Calculated values: work function and density of states near the Fermi level of films that contain sulfur

The table below lists the work function and density of states near the Fermi level of 8 films that contain sulfur, calculated with revPBE in GPAW 26.7.0. For the relaxation of the structures, which was done first, PBE was used.

```
crystal          crystal structure                     film  work function (eV)  DOS within 0.2 eV of the Fermi level (states/eV per atom)
TiS(10-10)                       –    8 Å, S at the surface               3.771                                                       1.17
Ti3TeS2(10-10)                   –   8 Å, Te at the surface               3.888                                                       1.00
Hf2S(10-10)               P6_3/mmc                    8.8 Å               3.812                                                       0.88
Ni3S2(10-11)                     –  12 Å, Ni at the surface               4.496                                                       0.53
Ga2Ni7S6(10-11)                  –  12 Å, Ga at the surface               4.050                                                       0.46
MnS(001)                 rock salt                   20.4 Å               3.902                                                       0.45
GaW4S8(001)                  F-43m                    4.9 Å               4.344                                                       0.38
YInPb2P2S2(110)                  –  12 Å, In at the surface               4.330                                                       0.25
```

Crystals with a larger work function generally have a lower density of states near the Fermi level. Against this tendency, the density of states near the Fermi level of Ni3S2(10-11) is higher than that of MnS(001), 0.53 states/eV per atom as opposed to 0.45 states/eV per atom, even though Ni3S2(10-11) has the larger work function of the two (4.496 eV as opposed to 3.902 eV). In terms of work function, Ti3TeS2(10-10) (3.888 eV) and MnS(001) (3.902 eV) are almost indistinguishable. Their density of states near the Fermi level, however, is 1.00 states/eV per atom and 0.45 states/eV per atom respectively.